### Point defects in crystals that contain sodium compared by substitution energy, change in volume per atom and distance to the site's neighbours

The table below lists the substitution energy, change in volume per atom and distance to the site's neighbours of 13 point defects in crystals that contain sodium, as calculated with PET-OMat-S in UPET.

| crystal | crystal structure | defect | substitution energy (eV) | change in volume (%) | mean distance to neighbours (Å) |
|---|---|---|---|---|---|
| Na2Re2AsP | P4mm | Se-doped, +3% biaxial strain in the (001) plane, cell of 24 atoms | 0.74 | 0.62 | 2.5154 |
| Na3In2Ag | Fd-3m | Cd-doped, cell of 24 atoms | 0.12 | 1.52 | 3.0514 |
| NaLiTa2O6 | R3 | Cd-doped, cell of 40 atoms | 2.85 | 1.82 | 2.4032 |
| NaIn2TlC2 | P-6m2 | Cd-doped, cell of 24 atoms | 0.41 | 0.23 | 3.6702 |
| NaLiSn4As4 | P2/m | In-doped, cell of 30 atoms | 0.16 | −0.17 | 2.7212 |
| KNa3Al2In2 | P-4m2 | Tl-doped, cell of 32 atoms | 0.09 | 0.52 | 3.2728 |
| NaZnSb | P4/nmm | Ag-doped, cell of 24 atoms | 0.11 | −0.32 | 2.8785 |
| Na3Sb | P6_3/mmc | Ca-doped, cell of 24 atoms | −0.38 | 0.87 | 3.4616 |
| NaInSe2 | R-3m | Hg-doped, cell of 28 atoms | 1.80 | 0.36 | 2.8992 |
| Na3SbO4 | P-43n | Ge-doped, cell of 32 atoms | 0.61 | −1.26 | 1.7883 |
| NaYS2 | R-3m | Bi-doped, cell of 28 atoms | 4.50 | 0.97 | 2.8260 |
| Na3Sn | I4/mmm | Bi-doped, cell of 32 atoms | −0.63 | 0.40 | 3.4286 |
| K2Na3Br5 | I4/mmm | Sr-doped, cell of 50 atoms | −0.53 | 0.24 | 3.0397 |

The largest change in volume per atom in the table belongs to Cd-doped NaLiTa2O6 (1.82 %), the smallest to Ge-doped Na3SbO4 (−1.26 %). Within this table, the change in volume per atom and the substitution energy show no clear relation to each other. Separating the 3 crystals that contain antimony from the others gives mean change in volume per atom values of −0.24 % and 0.65 % respectively. Only neutral defects are treated, and the energies assume that atoms are exchanged with the pure elements.